Below are the density and maximum zone-centre phonon frequency without LO shift of 10 crystals of space group P4mm that contain oxygen, all computed with PBEsol using the unnamed plane-wave code.

| crystal | density (g/cm³) | max. phonon at Γ, no LO shift (cm⁻¹) |
|---|---|---|
| Mg2ZnHgO4 | 6.983 | 555.96 |
| RbNbO3 | 4.704 | 844.07 |
| Mg2ZnCdO4 | 5.715 | 561.23 |
| Ba2ZrTiO6 | 6.224 | 754.01 |
| MgHfO3 | 6.136 | 646.08 |
| Ba2TiSnO6 | 6.669 | 730.10 |
| LaAg2SbSe2O2 | 7.518 | 410.91 |
| LaInAg2Se2O2 | 7.452 | 436.48 |
| Mg2MnZnO4 | 4.948 | 547.21 |
| Th2PIO2 | 8.607 | 485.00 |

Crystals with a higher density mostly have a lower maximum zone-centre phonon frequency without LO shift. Ba2TiSnO6 and Mg2MnZnO4 are an exception. With 6.669 g/cm³ against 4.948 g/cm³, Ba2TiSnO6 has the higher density, yet its maximum zone-centre phonon frequency without LO shift of 730.10 cm⁻¹ is higher than the 547.21 cm⁻¹ of Mg2MnZnO4. The density ranges from 4.704 g/cm³ for RbNbO3 to 8.607 g/cm³ for Th2PIO2.